The table below lists the maximum shift of a host atom and maximum gap near the Fermi level of 16 point defects in crystals that contain zinc, all calculated with PBEsol in the unnamed plane-wave code.

```
crystal      crystal structure                                                                                           defect  max. shift of a host atom (Å)  max. gap near the Fermi level (eV)
MgZn2O3                 P6_3mc                                                              Zn-on-Mg antisite, cell of 48 atoms                            0.0                                1.25
ZnCu2GeS4                I-42m                                                                Cu interstitial, cell of 33 atoms                            0.1                                0.21
ZnCdSeS                   Pmm2                    Zn-on-Cd antisite, +0.75% biaxial strain in the (100) plane, cell of 32 atoms                            0.2                                0.83
Zn3Hg2S5                   R3m                                                Hg-on-Zn antisite (site 2 of 3), cell of 30 atoms                            0.2                                0.28
Zn3GaInO6                  R3m                                                        O vacancy (site 2 of 6), cell of 32 atoms                            0.2                                0.38
ZnS                     P6_3mc                                                                Zn interstitial, cell of 33 atoms                            0.3                                0.86
ZnAl3GaCdO8                R3m                                                              Cd-on-Al antisite, cell of 28 atoms                            0.3                                2.19
MgZn4SeS4                  R3m                                                                 F interstitial, cell of 31 atoms                            0.3                                1.92
Zn2Cd2SeS3                P3m1                                                       S vacancy (next to 4 Cd), cell of 31 atoms                            0.5                                1.17
Zn6Se5S                   P3m1                                                       Se vacancy (site 5 of 5), cell of 35 atoms                            0.7                                1.39
ZnCdTe2                   P3m1                                                       Te vacancy (site 3 of 6), cell of 35 atoms                            0.7                                0.70
ZnSe                       R3m                                                       Se vacancy (site 4 of 4), cell of 31 atoms                            0.8                                1.46
Zn3CdSeS3                   Cm                                                                 S interstitial, cell of 33 atoms                            0.9                                1.13
MgZnO2                    Cmmm                                                                Mg interstitial, cell of 33 atoms                            1.2                                1.10
Mg2ZnCdO4               P4/mmm                                                                 F interstitial, cell of 33 atoms                            1.3                                0.91
Zn2HgTe2Se                  Cm  Te vacancy (next to 1 Hg and 3 Zn), +4.5% biaxial strain in the (10-10) plane, cell of 23 atoms                            3.6                                0.45
```

The maximum gap near the Fermi level and the maximum shift of a host atom show no obvious trend against each other in this set. The largest maximum gap near the Fermi level in the table belongs to the Cd-on-Al antisite in ZnAl3GaCdO8 (2.19 eV), the smallest maximum gap near the Fermi level to the Cu interstitial in ZnCu2GeS4 (0.21 eV).